Below are the work function and density of states near the Fermi level of 14 films with (11-20) faces. All values were calculated with PBEsol using VASP. Before these calculations, we relaxed all structures with PBE.

```
crystal          crystal structure                     film  work function (eV)  DOS within 0.2 eV of the Fermi level (states/eV per atom)
Ti4PdSi(11-20)               P-6m2                    4.5 Å               4.035                                                       1.91
TiIn(11-20)                WC type                    7.7 Å               3.769                                                       1.21
CaGa2(11-20)                P6/mmm                    6.5 Å               3.941                                                       1.04
ZrTiGe2(11-20)               P-6m2                    5.9 Å               4.096                                                       0.71
PdTe(11-20)                      –  10 Å, Pd at the surface               4.751                                                       0.59
CuAuSn2(11-20)               P-3m1                    6.5 Å               4.411                                                       0.59
NbN(11-20)                       –   8 Å, Nb at the surface               3.997                                                       0.53
NbVN2(11-20)                  P3m1                    4.7 Å               3.674                                                       0.51
Ta2Nb3N5(11-20)                  –   8 Å, Ta at the surface               4.240                                                       0.46
PdPtSbI(11-20)                P3m1                    8.5 Å               4.676                                                       0.44
Li2Ag(11-20)                   R3m                    7.4 Å               2.872                                                       0.44
Ca2P(11-20)                   R-3m                   10.4 Å               2.971                                                       0.42
CaSi2(11-20)                     –  10 Å, Ca at the surface               3.998                                                       0.27
Be(11-20)                      hcp                   10.2 Å               4.067                                                       0.08
```

As far as this table goes, the work function and the density of states near the Fermi level look unrelated. Of the crystals in the table, PdTe(11-20) has the largest work function, at 4.751 eV, and Li2Ag(11-20) the smallest, at 2.872 eV.